## Minimum direct gap, ionisation energy and surface energy relative to the bulk and H2 of films that contain silicon

This table covers 6 films that contain silicon and gives minimum direct gap, ionisation energy and surface energy relative to the bulk and H2 for each. The values come from PBEsol calculations run in GPAW.

\begin{tabular}{lrrrrr}
\hline
crystal & crystal structure & film & minimum direct gap (eV) & ionisation energy (eV) & surface energy against bulk and H2 (J/m²) \\
\hline
SiC(110) & zinc blende & 15.4 Å, H-capped & 1.57 & 5.055 & -0.03 \\
SiGe(11-20) & R-3m & 3.9 Å, H-capped & 2.05 & 4.973 & 0.24 \\
Si5Ge(100) & Imm2 & 7.7 Å, H-capped & 1.08 & 4.670 & 0.21 \\
SiGe5(100) & I-4m2 & 6.0 Å, H-capped & 1.38 & 4.606 & 0.33 \\
SiSn(10-10) & P-3m1 & 11.0 Å, H-capped & 0.72 & 4.458 & 0.28 \\
Si3Sn(010) & Fmm2 & 14.4 Å, H-capped & 0.56 & 4.352 & 0.31 \\
\hline
\end{tabular}

At the top for minimum direct gap stands SiGe(11-20), with 2.05 eV. At the bottom stands Si3Sn(010), with 0.56 eV. Ionisation energy and minimum direct gap go together, as a rule. A higher ionisation energy mostly comes with a larger minimum direct gap. SiC(110) breaks the tendency. With 5.055 eV, its ionisation energy is higher than the 4.973 eV of SiGe(11-20). Its minimum direct gap of 1.57 eV is smaller than the 2.05 eV of SiGe(11-20).